Crystals of three elements compared by band gaps

The band gaps listed here for 10 crystals of three elements are calculated values (HSE06@PBE, GPAW). Before the property calculations, each structure was relaxed with r2SCAN. The mean atomic mass follows directly from each formula and is not an output of the calculations.

| crystal | band gap (eV) | mean atomic mass (u) |
|---|---|---|
| Zn2BeF6 (C222) | 7.4 | 28.20 |
| BaTeF6 (Fdd2) | 7.2 | 47.36 |
| KTaO3 (R-3) | 6.5 | 53.61 |
| Mg4Cl5F3 (P-43m) | 4.9 | 27.62 |
| SnSiO4 (Pnc2) | 4.4 | 35.13 |
| Ga4CO4 (Cmc2_1) | 4.2 | 39.43 |
| KAgI2 (P-3m1) | 3.3 | 100.19 |
| Ga2In3P5 (C2) | 1.7 | 63.88 |
| K3AuSi4 (Pmmn) | 1.2 | 53.33 |
| CsSnI3 (cubic perovskite) | 0.8 | 126.46 |

On the whole, the mean atomic mass is lower for crystals whose band gap is larger. An exception: KTaO3 has a larger band gap than Ga4CO4 (6.5 eV against 4.2 eV), yet its mean atomic mass is higher (53.61 u against 39.43 u).